### Calculated density of states near the Fermi level and density for crystals that contain nickel

All values in this table were calculated with rev-vdW-DF2, using VASP. It covers the density of states near the Fermi level and density of 7 crystals that contain nickel.

```
crystal     structure  DOS within 0.2 eV of the Fermi level (states/eV per atom)  density (g/cm³)
Ni2Pt2SiGe       P4mm                                                      0.142           12.623
NiHgO4           Amm2                                                      0.507            8.085
Al4Ni3Rh       P4/mmm                                                      0.511            6.513
Al4Ni3Ru       P4/mmm                                                      0.374            6.492
TiAlNi2       Heusler                                                      0.872            6.336
NiPTe3           C2/m                                                      0.641            6.332
MnNiSe2           R3m                                                      0.522            5.750
```

The density ranged from 5.750 g/cm³ for MnNiSe2 to 12.623 g/cm³ for Ni2Pt2SiGe. In most cases, the crystals with the higher density of states near the Fermi level showed the lower density. TiAlNi2 and MnNiSe2 went against this trend. TiAlNi2 had the higher density of states near the Fermi level of the two (0.872 states/eV per atom against 0.522 states/eV per atom), yet its density was higher: 6.336 g/cm³ against 5.750 g/cm³.